## Comparison of crystals of space group P4/nmm by density of states near the Fermi level and maximum atomic spin moment

Below are the density of states near the Fermi level and maximum atomic spin moment of 6 crystals of space group P4/nmm, obtained from r2SCAN+rVV10 calculations in VASP. Before these calculations, the geometries were relaxed with PBE. The mean atomic mass is independent of the calculations, being determined by the formula.

```
crystal    mean atomic mass (u)  DOS within 0.2 eV of the Fermi level (states/eV per atom)  max. spin moment of an atom (μB)
MnCuAs                    64.47                                                       0.20                               3.9
BaFeSbF                   83.48                                                       0.41                               2.9
Fe2As                     62.20                                                       0.68                               2.9
SrTiBePb2                111.78                                                       0.31                               1.4
CaTiBePb2                102.27                                                       0.33                               1.3
CeMgBiSb                 123.79                                                       1.32                               1.2
```

The smallest maximum atomic spin moment, 1.2 μB, belongs to CeMgBiSb, and the largest, 3.9 μB, to MnCuAs. The mean atomic mass broadly decreases as the maximum atomic spin moment increases across the table. MnCuAs is an exception: its maximum atomic spin moment is larger than that of Fe2As (3.9 μB against 2.9 μB), yet its mean atomic mass is higher (64.47 u against 62.20 u).

The calculations leave open whether each of these crystals can be made, and several exist only as theoretical structures.